## Crystals that contain zirconium, calculated Young's modulus, density and longitudinal speed of sound

UPET calculations with PET-MAD-S 1.6 gave the Young's modulus, density and longitudinal speed of sound of the 8 crystals that contain zirconium set out in the table.

```json
[
  {"crystal": "Zr3Hf3C5N", "structure": "P31m", "Young's modulus (GPa)": 328.13, "density (g/cm³)": 9.680, "longitudinal speed of sound (km/s)": 6.321},
  {"crystal": "ZrHf2AsC", "structure": "R3m", "Young's modulus (GPa)": 161.79, "density (g/cm³)": 9.984, "longitudinal speed of sound (km/s)": 4.557},
  {"crystal": "Zr2Ge2PCl", "structure": "P4mm", "Young's modulus (GPa)": 167.01, "density (g/cm³)": 5.942, "longitudinal speed of sound (km/s)": 5.809},
  {"crystal": "ZrMoC2", "structure": "P4/mmm", "Young's modulus (GPa)": 321.40, "density (g/cm³)": 7.591, "longitudinal speed of sound (km/s)": 7.428},
  {"crystal": "ZrTiSi2Ge2", "structure": "F222", "Young's modulus (GPa)": 190.64, "density (g/cm³)": 5.793, "longitudinal speed of sound (km/s)": 6.117},
  {"crystal": "ZrSiN2", "structure": "P4/mmm", "Young's modulus (GPa)": 254.97, "density (g/cm³)": 5.432, "longitudinal speed of sound (km/s)": 7.809},
  {"crystal": "Zr2Hf2NbC3N2", "structure": "Imm2", "Young's modulus (GPa)": 390.27, "density (g/cm³)": 9.531, "longitudinal speed of sound (km/s)": 6.819},
  {"crystal": "ZrPdSi2", "structure": "Pmc2_1", "Young's modulus (GPa)": 137.87, "density (g/cm³)": 6.423, "longitudinal speed of sound (km/s)": 5.575}
]
```

The highest longitudinal speed of sound in the table belongs to ZrSiN2 (7.809 km/s), and the lowest to ZrHf2AsC (4.557 km/s). Young's modulus and longitudinal speed of sound broadly go together here: a higher Young's modulus usually comes with a higher longitudinal speed of sound. Compare Zr3Hf3C5N and ZrSiN2. Although Zr3Hf3C5N has the higher Young's modulus (328.13 GPa, with 254.97 GPa for ZrSiN2), its longitudinal speed of sound is lower, at 6.321 km/s against 7.809 km/s. Averaged over the 3 crystals that contain nitrogen, the longitudinal speed of sound is 6.983 km/s. For the remainder the average is 5.897 km/s.